This brief covers 9 crystals of space group Fm-3m that contain oxygen. The lattice parameter a and density in the table come from my WC calculations in Quantum ESPRESSO. The mean atomic mass is not a calculated result. It follows directly from the formula.

```json
[
  {"crystal": "Rb2TaNbO6", "mean atomic mass (u)": 54, "a (Å)": 8.050, "density (g/cm³)": 6.9},
  {"crystal": "Na2TaNbO6", "mean atomic mass (u)": 42, "a (Å)": 7.890, "density (g/cm³)": 5.6},
  {"crystal": "K2TaNbO6", "mean atomic mass (u)": 45, "a (Å)": 7.971, "density (g/cm³)": 5.9},
  {"crystal": "Ba2ZrHfO6", "mean atomic mass (u)": 64, "a (Å)": 8.342, "density (g/cm³)": 7.3},
  {"crystal": "Ba2ZrTiO6", "mean atomic mass (u)": 51, "a (Å)": 8.150, "density (g/cm³)": 6.3},
  {"crystal": "Cs2TaNbO6", "mean atomic mass (u)": 64, "a (Å)": 8.192, "density (g/cm³)": 7.7},
  {"crystal": "Ba2NaReO6", "mean atomic mass (u)": 58, "a (Å)": 8.260, "density (g/cm³)": 6.8},
  {"crystal": "Ba2TiTaO6", "mean atomic mass (u)": 60, "a (Å)": 8.075, "density (g/cm³)": 7.6},
  {"crystal": "NaRePb2O6", "mean atomic mass (u)": 72, "a (Å)": 8.104, "density (g/cm³)": 9.0}
]
```

The lattice parameter a is largest for Ba2ZrHfO6 and smallest for Na2TaNbO6, at 8.342 Å and 7.890 Å respectively. As a rule, the mean atomic mass is higher where the lattice parameter a is larger, with some exceptions. Ba2NaReO6 and NaRePb2O6 do not fit the tendency. With 8.260 Å against 8.104 Å, Ba2NaReO6 has the larger lattice parameter a, while its mean atomic mass of 58 u is lower than the 72 u of NaRePb2O6. The series Na2TaNbO6 7.890 Å, K2TaNbO6 7.971 Å, Rb2TaNbO6 8.050 Å, Cs2TaNbO6 8.192 Å varies a single element down its group. The lattice parameter a rises throughout. The crystals that contain tantalum, 5 in number, average 8.036 Å in lattice parameter a, while the rest average 8.214 Å. Caveat: calculations of this kind say nothing about whether all of these crystals can be made, and some have only been described on paper.